The table lists lattice parameter a, formation energy and lattice parameter b for 6 crystals of space group P2_1 that contain ruthenium, calculated with PBE in GPAW.

| crystal | a (Å) | formation energy (eV/atom) | b (Å) |
|---|---|---|---|
| NiRuGe2 | 4.7523 | −0.2711 | 4.827 |
| PdRuGe2 | 4.8855 | −0.3164 | 4.941 |
| NiRuSiGe | 4.6845 | −0.4160 | 4.687 |
| Ru2SiGe | 4.8074 | −0.4252 | 4.816 |
| Al2NiRu | 4.7448 | −0.5332 | 4.739 |
| NiRuSi2 | 4.6095 | −0.5781 | 4.650 |

On the whole, lattice parameter a follows lattice parameter b. Entries with a larger lattice parameter b mostly show a larger lattice parameter a. The tendency does not hold for NiRuGe2 compared with Ru2SiGe. Although the lattice parameter b of NiRuGe2 is larger (4.827 Å against 4.816 Å), its lattice parameter a, 4.7523 Å, is smaller than the 4.8074 Å of Ru2SiGe. Averaged over the 3 crystals that contain silicon, the lattice parameter a is 4.7005 Å. Averaged over the rest, it is 4.7942 Å. The largest lattice parameter a in the table belongs to PdRuGe2 (4.8855 Å), the smallest to NiRuSi2 (4.6095 Å).